## Computed mean nearest-neighbour distance and density of states near the Fermi level of crystals that contain gallium

We calculated mean nearest-neighbour distance and density of states near the Fermi level for 13 crystals that contain gallium. The method was PBEsol. The program was Quantum ESPRESSO. The results are listed below. The mean atomic mass is derived from the formula, not from the calculations.

```
crystal	mean nearest-neighbour distance (Å)	mean atomic mass (u)	DOS within 0.2 eV of the Fermi level (states/eV per atom)
GaAgRe2 (P4/mmm)	2.625	138	0.843
GaIn2Sb3 (P3m1)	2.735	111	0.042
Ga3InSb3As (P3m1)	2.604	96	0.065
Ga5Cd (P-6m2)	2.924	77	0.354
ZnGa4 (P4/nbm)	2.619	69	0.351
Mn3Ga2Fe3 (Amm2)	2.452	59	0.934
GaCu2IN2 (I-4m2)	2.153	59	0.385
Ga2AsN (Pmn2_1)	2.082	57	0.049
GaCu3N (Pm-3m)	2.119	55	0.371
Mg2GaNi3 (R-3m)	2.511	49	0.469
Ga2GeS4 (I-4m2)	2.402	49	0.225
Sc2GaP3 (P-6m2)	2.607	42	0.237
Ga2NiSnO6 (P-6m2)	1.960	41	0.115
```

The density of states near the Fermi level ranges from 0.042 states/eV per atom for GaIn2Sb3 to 0.934 states/eV per atom for Mn3Ga2Fe3. Knowing the mean nearest-neighbour distance of a crystal here says little about its density of states near the Fermi level. Whether all of these crystals can be made is not shown by these calculations. Some have never been made.